Results for sheets that contain selenium: layer spacing, mean nearest-neighbour distance and energy above the bulk

Calculations with LDA in GPAW provide the layer spacing, mean nearest-neighbour distance and energy above the bulk of 14 sheets that contain selenium, which are set out in the table below.

| crystal | form | layer spacing (Å) | mean nearest-neighbour distance (Å) | energy above the bulk (J/m²) |
|---|---|---|---|---|
| Ga2SeS | 3 layers | 7.759 | 2.385 | 0.142 |
| TiSe2 | 2 layers | 5.859 | 2.511 | 0.334 |
| SnSeS | 3 layers | 5.806 | 2.610 | 0.186 |
| GaInSe2 | 2 layers | 7.997 | 2.529 | 0.168 |
| HfTeSe | 2 layers | 6.312 | 2.697 | 0.246 |
| GaSe | 4 layers | 7.911 | 2.431 | 0.147 |
| AlSe | 4 layers | 8.072 | 2.432 | 0.130 |
| MoSeS | 4 layers | 6.202 | 2.420 | 0.304 |
| TaSe2 | 5 layers | 6.327 | 2.567 | 0.246 |
| Ga2TeSe | 3 layers | 7.987 | 2.478 | 0.154 |
| HfSe2 | 3 layers | 5.992 | 2.635 | 0.250 |
| Ni2TeSe | 2 layers | 5.394 | 2.355 | 0.617 |
| MoSe2 | 3 layers | 6.347 | 2.500 | 0.214 |
| WSe2 | 5 layers | 6.409 | 2.508 | 0.202 |

Looking across the table, the energy above the bulk is mostly lower where the layer spacing is larger, even if this does not hold for every pair of crystals. The comparison between HfTeSe and SnSeS does not fit this picture. The layer spacing of HfTeSe is 6.312 Å, larger than the 5.806 Å of SnSeS, but the energy above the bulk of HfTeSe is higher, at 0.246 J/m² compared with 0.186 J/m².